We calculated bulk modulus, shear modulus, Poisson's ratio and mean nearest-neighbour distance for 10 crystals that contain selenium with PBE+D3(BJ) in the unnamed code, and the results are collected in the table below.

\begin{tabular}{lrrrrr}
\hline
crystal & structure & bulk modulus (GPa) & shear modulus (GPa) & Poisson's ratio & mean nearest-neighbour distance (Å) \\
\hline
Nb2SeS3Br4 & Cm & 26 & 15.7 & 0.25 & 2.428 \\
ZrHfSe4 & P2/m & 37 & 27.0 & 0.20 & 2.672 \\
Ga4Te2SeS & P3m1 & 30 & 17.4 & 0.26 & 2.495 \\
WMoSeS3 & P3m1 & 62 & 46.0 & 0.20 & 2.425 \\
GaIn3Se3S & Pm & 29 & 16.3 & 0.26 & 2.542 \\
Zr2HfSe5S & Cm & 37 & 26.8 & 0.21 & 2.630 \\
Ga2SeS & P-3m1 & 33 & 20.1 & 0.24 & 2.408 \\
Hf3Se5S & Cm & 36 & 26.8 & 0.20 & 2.621 \\
Hf3Se2S4 & P-3m1 & 37 & 26.8 & 0.21 & 2.584 \\
TaMoSe4 & P-6m2 & 53 & 34.5 & 0.23 & 2.561 \\
\hline
\end{tabular}

Sorting by Poisson's ratio mostly sorts by shear modulus in reverse: crystals with a higher Poisson's ratio generally show a lower shear modulus. TaMoSe4 goes against this: its Poisson's ratio is higher than that of Hf3Se5S (0.23 against 0.20), yet its shear modulus is higher (34.5 GPa against 26.8 GPa).

Keep in mind that these calculations cannot show whether all of these crystals can be made. Some of them exist only on paper.